The table below lists the volume per atom and density of states near the Fermi level of 16 crystals that contain gold, as calculated with PBE in Quantum ESPRESSO.

| crystal | structure | volume per atom (Å³) | DOS within 0.2 eV of the Fermi level (states/eV per atom) |
|---|---|---|---|
| InAuSn2 | P-3m1 | 27.62 | 0.37 |
| K2MnAuCl6 | P-3m1 | 27.47 | 0.47 |
| SrAu2As2 | P4/nmm | 22.82 | 0.40 |
| ScAuSe2 | I4_1/amd | 22.75 | 0.26 |
| InAuS2 | C2/m | 20.94 | 0.29 |
| Mg3Au | P6_3/mmc | 20.50 | 0.30 |
| InAu2 | P6_3/mmc | 19.63 | 0.28 |
| ZnAuGe2 | Pmn2_1 | 18.88 | 0.41 |
| Mg2ZnAu3 | R-3m | 18.58 | 0.35 |
| Cu2AuBi | F-43m | 18.46 | 0.47 |
| Cs2AuPdF6 | Fm-3m | 18.26 | 0.31 |
| AgAu2 | Cmcm | 17.86 | 0.29 |
| Ni3Au2Sn2 | C2/m | 17.48 | 0.67 |
| BaYAu2O5 | P4/mmm | 16.00 | 0.38 |
| CoAuGe2 | Pmn2_1 | 15.97 | 0.42 |
| Be5Au | F-43m | 9.49 | 0.16 |

The density of states near the Fermi level ranges from 0.16 states/eV per atom for Be5Au to 0.67 states/eV per atom for Ni3Au2Sn2. Knowing the density of states near the Fermi level of a crystal in the table gives little indication of its volume per atom. Calculations of this kind do not show whether all of these crystals can be made, and some of them exist only on paper.